The following mean nearest-neighbour distance and formation energy values were obtained from VASP 6.6.1 calculations with LDA. The set comprised 15 crystals of space group I4_1/amd.

| crystal | mean nearest-neighbour distance (Å) | formation energy (eV/atom) |
|---|---|---|
| ThSi2 | 2.6141 | -0.6584 |
| HfGeO4 | 1.8151 | -2.9717 |
| LiAgF2 | 1.9583 | -1.9880 |
| MgCuO2 | 2.0032 | -1.9213 |
| YAlN2 | 2.0296 | -1.5809 |
| ZnCu2O4 | 1.8390 | -1.0074 |
| YGaN2 | 2.0282 | -1.1278 |
| NaBiSe2 | 2.8981 | -0.6988 |
| TiAl2 | 2.6918 | -0.4581 |
| SnO2 | 2.0465 | -1.9679 |
| CaSi2 | 2.5279 | -0.4619 |
| ThO2 | 2.2802 | -4.0165 |
| YInN2 | 2.2833 | -1.0544 |
| GaCuSe2 | 2.5722 | -0.2678 |
| NaBiS2 | 2.7830 | -0.8333 |

The formation energy was highest for GaCuSe2 (-0.2678 eV/atom) and lowest for ThO2 (-4.0165 eV/atom). As a rule, where the formation energy was higher, the mean nearest-neighbour distance was larger too. Against the tendency, ZnCu2O4 shows a higher formation energy than ThO2 (-1.0074 eV/atom vs. -4.0165 eV/atom), while its mean nearest-neighbour distance is smaller (1.8390 Å vs. 2.2802 Å). Of the entries, 5 contain oxygen. Their mean formation energy was -2.3770 eV/atom, against -0.9129 eV/atom for the others. The formation energy increased at every step down the group: YAlN2 -1.5809 eV/atom, YGaN2 -1.1278 eV/atom, YInN2 -1.0544 eV/atom.